Below are Debye temperature, maximum zone-centre phonon frequency without LO shift, elastic constant C11 and band gap for 11 crystals that contain sodium. All values come from PBEsol calculations run in the unnamed plane-wave code.

| crystal | elastic Debye temperature (K) | max. phonon at Γ, no LO shift (cm⁻¹) | C11 (GPa) | band gap (eV) |
|---|---|---|---|---|
| NaCu2 (cubic Laves) | 352.8 | 251 | 115.36 | 0.0 |
| Th3Na (Cu3Au type) | 160.3 | 197 | 63.37 | 0.0 |
| NaIn (Fd-3m) | 191.6 | 174 | 34.60 | 0.0 |
| NaAsSe2 (R-3m) | 282.9 | 227 | 95.80 | 0.7 |
| NaMgAs (P4/nmm) | 309.7 | 309 | 78.09 | 1.0 |
| Na2TaNbO6 (P4/mmm) | 641.0 | 880 | 453.46 | 1.7 |
| NaInS2 (R-3m) | 332.1 | 284 | 108.33 | 1.8 |
| NaGaS2 (I-42d) | 234.8 | 371 | 78.70 | 2.6 |
| BaNa2SiS4 (I-42m) | 215.5 | 498 | 71.34 | 2.8 |
| NaLaZr2O6 (P4/mmm) | 529.4 | 762 | 310.36 | 3.1 |
| K2Na3F5 (I4/mmm) | 387.5 | 358 | 64.93 | 5.8 |

The Debye temperature ranges from 160.3 K for Th3Na to 641.0 K for Na2TaNbO6. Debye temperature and elastic constant C11 mostly change together, with higher Debye temperatures going along with higher elastic constants C11. K2Na3F5 and NaAsSe2 go against this. K2Na3F5 has the higher Debye temperature (387.5 K against 282.9 K), yet its elastic constant C11, 64.93 GPa, is lower than that of NaAsSe2, 95.80 GPa. These results do not establish that all of the crystals can be synthesized, and some exist only as calculated structures.